For this exercise we calculated the density and minimum direct gap of 18 crystals that contain tellurium with optB88-vdW, using SIESTA 5.4.2, and collected the results in the table.

```
crystal              density (g/cm³)  minimum direct gap (eV)
La2ZnP2Te (P-6m2)                4.4                     1.50
GeBi4Te7 (P-3m1)                 7.3                     0.46
WTeSe (P-6m2)                    9.1                     0.45
Zn5TeSe2S2 (I-4m2)               4.7                     0.98
Mg2Cd2TeS3 (P3m1)                3.8                     0.34
K2Te (antifluorite)              2.5                     2.18
CdTe (zinc blende)               5.5                     0.51
SrTe (rock salt)                 4.8                     2.83
Zn2Cd3HgTe6 (P3m1)               5.8                     0.27
MgCdTe2 (P-4m2)                  4.6                     1.40
Sb2Te3 (P-3m1)                   5.9                     0.23
Mg3CdTe4 (P-43m)                 4.1                     1.86
GeTe (wurtzite)                  4.6                     1.33
Sn2SbAsTe5 (P3m1)                6.0                     0.26
NaMn2InTe4 (I-42m)               4.6                     1.43
Sb2Te2ICl (P3m1)                 5.3                     0.64
Mg4Te3S (P-4m2)                  3.4                     2.33
Sc2Te2ICl (P3m1)                 4.5                     1.41
```

Crystals with a higher density mostly have a smaller minimum direct gap, although this is a tendency rather than a strict rule. SrTe and Mg2Cd2TeS3 go against this. The density is higher for SrTe (4.8 g/cm³) than for Mg2Cd2TeS3 (3.8 g/cm³), whereas the minimum direct gap of SrTe, 2.83 eV, is larger than that of Mg2Cd2TeS3, 0.34 eV. Split the table into the 4 crystals that contain magnesium and the rest. The mean density is 4.0 g/cm³ in the first group and 5.4 g/cm³ in the second. The density is highest for WTeSe, at 9.1 g/cm³, and lowest for K2Te, at 2.5 g/cm³.